## Tabulated effective electron mass and minimum direct gap of crystals that contain tellurium

The table below lists the effective electron mass and minimum direct gap of 7 crystals that contain tellurium, calculated with LDA in GPAW. The structures were taken from an earlier relaxation with rVV10.

<table>
<tr><th>crystal</th><th>structure</th><th>electron mass (mₑ)</th><th>minimum direct gap (eV)</th></tr>
<tr><td>Mo4Te3Se4S</td><td>Pm</td><td>0.677</td><td>0.76</td></tr>
<tr><td>Sn4TeSeS2</td><td>Pm</td><td>0.351</td><td>0.69</td></tr>
<tr><td>Ge4TeSe2S</td><td>Pm</td><td>0.224</td><td>0.73</td></tr>
<tr><td>WMo3Te8</td><td>P-6m2</td><td>0.542</td><td>0.84</td></tr>
<tr><td>PTeS2</td><td>P1</td><td>0.351</td><td>0.75</td></tr>
<tr><td>Sc2Ge2Te5</td><td>P-3m1</td><td>0.510</td><td>0.85</td></tr>
<tr><td>Pb4TeSeS2</td><td>Pm</td><td>0.236</td><td>0.41</td></tr>
</table>

In general, a larger minimum direct gap goes with a larger effective electron mass, although the trend is not strict. Sc2Ge2Te5 and Mo4Te3Se4S run against this tendency. Sc2Ge2Te5 has the larger minimum direct gap of the two (0.85 eV and 0.76 eV), while its effective electron mass is smaller (0.510 mₑ and 0.677 mₑ).